The following table contains calculated values of mean nearest-neighbour distance and formation energy for 10 crystals that contain ruthenium. The calculations were carried out in the unnamed plane-wave code with r2SCAN. The mean atomic mass in the table is not a result of the calculations. It follows directly from the formula. These results do not indicate whether each crystal can be made. Some of the crystals have so far been described only on paper.

```
crystal            structure  mean nearest-neighbour distance (Å)  formation energy (eV/atom)  mean atomic mass (u)
In3Ru2Pb                Pmma                                 2.76                        0.01                 125.6
Ru4W                    I4/m                                 2.65                        0.06                 117.6
TiRu2Ge               P4/mmm                                 2.62                       -0.60                  80.7
AlCoCuRu                P4mm                                 2.49                       -0.09                  62.6
RuS2                    Pnnm                                 2.27                       -0.70                  55.1
TiRuW2O8                  Cm                                 1.93                       -2.12                  53.7
CoPd2RuSi8              R-3m                                 2.37                       -0.28                  49.8
SrRuO3      cubic perovskite                                 2.13                       -2.03                  47.3
Al5Ru                 I4/mcm                                 2.56                       -0.35                  39.3
RuO3                  P6_322                                 1.88                       -0.83                  37.3
```

Of all crystals in the table, In3Ru2Pb has the largest mean nearest-neighbour distance, 2.76 Å, while RuO3 has the smallest mean nearest-neighbour distance, 1.88 Å. When the crystals are compared in pairs, the one with the higher formation energy usually also has the larger mean nearest-neighbour distance. Not all crystals follow the trend, as AlCoCuRu and TiRu2Ge show. The formation energy is higher for AlCoCuRu (-0.09 eV/atom versus -0.60 eV/atom), but the mean nearest-neighbour distance of AlCoCuRu, 2.49 Å, is smaller than that of TiRu2Ge, 2.62 Å.